# Films with (110) faces, density of states near the Fermi level, work function and maximum atomic spin moment

Below are 13 films with (110) faces with their density of states near the Fermi level, work function and maximum atomic spin moment. I computed every value in VASP at the r2SCAN level. Before these calculations, the crystal structures were relaxed with PBEsol.

| crystal | crystal structure | film | DOS within 0.2 eV of the Fermi level (states/eV per atom) | work function (eV) | max. spin moment of an atom (μB) |
|---|---|---|---|---|---|
| CoNi(110) | P4/mmm | 5.1 Å | 0.923 | 4.6 | 2.1 |
| Fe(110) | bcc | 9.8 Å | 0.819 | 5.0 | 2.8 |
| MnRh2Sn(110) | Heusler | 4.4 Å | 0.559 | 4.6 | 4.1 |
| MnNi2Sn(110) | Heusler | 6.3 Å | 0.463 | 4.6 | 4.0 |
| MnAl2Cu(110) | P4/mmm | 4.0 Å | 0.497 | 4.4 | 3.5 |
| Mn2RuSi(110) | F-43m | 4.0 Å | 0.510 | 4.4 | 3.8 |
| Co2Ni(110) | I4/mmm | 3.4 Å | 0.799 | 4.6 | 2.0 |
| FeCoNi2(110) | Pmmm | 4.0 Å | 0.813 | 5.0 | 3.1 |
| MnPd(110) | CsCl type | 8.7 Å | 0.483 | 4.4 | 4.2 |
| FeRh(110) | CsCl type | 6.3 Å | 0.546 | 4.8 | 3.4 |
| AlFe3Co2(110) | P4/mmm | 7.9 Å | 0.651 | 4.8 | 3.1 |
| NiCu(110) | P4/mmm | 3.5 Å | 1.007 | 4.8 | 0.7 |
| CoNiPd2(110) | Pmmm | 8.5 Å | 0.944 | 4.8 | 2.2 |

Most crystals with a higher density of states near the Fermi level come out with a smaller maximum atomic spin moment. MnRh2Sn(110) has a higher density of states near the Fermi level than MnAl2Cu(110) (0.559 states/eV per atom against 0.497 states/eV per atom), yet its maximum atomic spin moment is larger (4.1 μB against 3.5 μB).

Of the crystals in the table, 5 contain manganese. Their mean density of states near the Fermi level is 0.502 states/eV per atom, while the others average 0.813 states/eV per atom. The density of states near the Fermi level is highest for NiCu(110), at 1.007 states/eV per atom, and lowest for MnNi2Sn(110), at 0.463 states/eV per atom.